Calculations with PET-OMat-S+D3(BJ) in UPET have given us the lattice thermal conductivity at 300 K and lattice parameter a of 10 crystals of space group I-4m2, which are set out in the table below. The mean atomic mass in the table is not a result of the calculations but follows directly from the formula.

| crystal | lattice thermal conductivity at 300 K (W/(m K)) | a (Å) | mean atomic mass (u) |
|---|---|---|---|
| Zn2HgTe2Se | 1.35 | 4.303 | 111 |
| Cd3TeSe2 | 3.47 | 4.430 | 104 |
| NbGaO4 | 4.94 | 3.843 | 38 |
| Al2InSb3 | 13.35 | 4.439 | 89 |
| Ga3SbAs2 | 18.02 | 4.129 | 80 |
| Al2InAs3 | 19.92 | 4.107 | 66 |
| Al3SbP2 | 24.96 | 4.010 | 44 |
| Ga3As2P | 27.80 | 3.961 | 65 |
| Al2InN3 | 89.66 | 3.233 | 35 |
| Al2GaN3 | 119.89 | 3.127 | 28 |

Looking across the table, the mean atomic mass and the lattice thermal conductivity at 300 K mostly move in opposite directions, so that a higher mean atomic mass usually comes with a lower lattice thermal conductivity at 300 K. Against this trend, Al2InAs3 combines a higher mean atomic mass than NbGaO4 (66 u versus 38 u) with a lattice thermal conductivity at 300 K that is higher (19.92 W/(m K) versus 4.94 W/(m K)). Of all the entries, Al2GaN3 shows the highest lattice thermal conductivity at 300 K, namely 119.89 W/(m K), and Zn2HgTe2Se the lowest, namely 1.35 W/(m K). If we group together the 5 crystals that contain aluminium, their mean lattice thermal conductivity at 300 K comes to 53.56 W/(m K), while the other crystals average 11.12 W/(m K).